For 8 crystals that contain silicon, the shear modulus, mean nearest-neighbour distance, Poisson's ratio and Debye temperature were calculated with MACE-MPA-0+D3(BJ) using MACE. The results are collected in the following table.

| crystal | structure | shear modulus (GPa) | mean nearest-neighbour distance (Å) | Poisson's ratio | elastic Debye temperature (K) |
|---|---|---|---|---|---|
| ScTaSi2O8 | I-4m2 | 99 | 1.7100 | 0.30 | 650.02 |
| Mg6SiGe2 | Immm | 37 | 2.7134 | 0.24 | 432.49 |
| SiGeO4 | Cmmm | 171 | 1.8157 | 0.23 | 916.85 |
| Si2GeO6 | C2 | 39 | 1.6430 | 0.16 | 485.35 |
| KYSi2O6 | I-42m | 161 | 1.9402 | 0.21 | 889.60 |
| Mg6SiGeSn | Imm2 | 31 | 2.7413 | 0.27 | 373.94 |
| HfSi2SnO8 | I-4m2 | 95 | 1.7150 | 0.31 | 591.99 |
| SiGeSn2O8 | C2 | 14 | 1.7469 | 0.07 | 239.43 |

The ranking by Debye temperature and the ranking by shear modulus coincide for every crystal in the table. The 5 crystals that contain germanium have a mean shear modulus of 58 GPa, the remaining ones a mean of 118 GPa. The highest shear modulus in the table belongs to SiGeO4, at 171 GPa. The lowest belongs to SiGeSn2O8, at 14 GPa.